### Computed minimum direct gap and electron affinity for sheets that contain chlorine

The table below gives minimum direct gap and electron affinity for 14 sheets that contain chlorine. All values were obtained from PBEsol+D3(BJ) calculations carried out in GPAW. Relaxation of the crystal structures had been carried out earlier, with PBE+D3(BJ).

```
crystal              form  minimum direct gap (eV)  electron affinity (eV)
Mg2BrCl3         2 layers                     5.43                    2.71
AlCl3            3 layers                     5.23                    2.62
MgZnCl4          3 layers                     4.29                    3.66
ZnCdCl4      single layer                     4.14                    3.76
MgCdCl4      single layer                     4.11                    3.82
CaCdCl4          2 layers                     3.87                    4.15
ZnCd2Cl6         2 layers                     3.74                    4.16
BiClO        single layer                     3.40                    4.78
LiBiCl4      single layer                     3.08                    4.65
LiBiBr2Cl2       5 layers                     2.79                    4.26
Cd2HgCl6         2 layers                     2.74                    4.94
Cd3HgBr3Cl5  single layer                     2.71                    4.68
Bi2BrClO2    single layer                     2.46                    4.78
GaTeCl           3 layers                     2.19                    4.09
```

The electron affinity and the minimum direct gap broadly move in opposite directions: a larger electron affinity usually goes with a smaller minimum direct gap. BiClO runs against this trend. Its electron affinity is larger than that of GaTeCl (4.78 eV against 4.09 eV), yet its minimum direct gap is larger (3.40 eV against 2.19 eV).